## Surface energy and mean nearest-neighbour distance of films with (110) faces that contain arsenic

The table lists surface energy and mean nearest-neighbour distance for 16 films with (110) faces that contain arsenic. All values were calculated with MACE-MPA-0 in MACE.

```
crystal          crystal structure    film  surface energy (J/m²)  mean nearest-neighbour distance (Å)
Mg2As2O7(110)                 C2/m  15.5 Å                  0.466                                1.773
Cd2As2O7(110)                 C2/m   5.5 Å                  0.446                                1.820
NiAsO4(110)                 I4_1md  13.2 Å                  0.725                                1.834
RuOsAs4(110)                  P2/m   8.0 Å                  1.215                                2.421
AlAs(110)              zinc blende   6.0 Å                  0.649                                2.443
GaAs(110)              zinc blende   6.0 Å                  0.581                                2.458
WAs(110)                    I4_1md   7.1 Å                  1.231                                2.484
CuSnAs2(110)                 I-42d   6.2 Å                  0.525                                2.504
CdGeAs2(110)                 I-42d   6.3 Å                  0.461                                2.507
NbAs(110)                   I4_1md   4.8 Å                  1.423                                2.581
NbAs2(110)                    C2/m   9.3 Å                  1.397                                2.593
MgSnAs2(110)                 I-42d   4.3 Å                  0.474                                2.599
InAs(110)              zinc blende   4.4 Å                  0.404                                2.617
Sc2Ta2GaAs(110)               F222   4.5 Å                  1.277                                2.678
Na2LiGaAs2(110)               Cmce   9.2 Å                  0.508                                2.684
TlAs(110)              zinc blende   6.7 Å                  0.318                                2.694
```

The surface energy is highest for NbAs(110) (1.423 J/m²) and lowest for TlAs(110) (0.318 J/m²). In this table, the mean nearest-neighbour distance does not follow the surface energy in any clear way. Mg2As2O7(110) and MgSnAs2(110) almost match in surface energy (0.466 J/m², 0.474 J/m²). In mean nearest-neighbour distance they differ clearly (1.773 Å, 2.599 Å).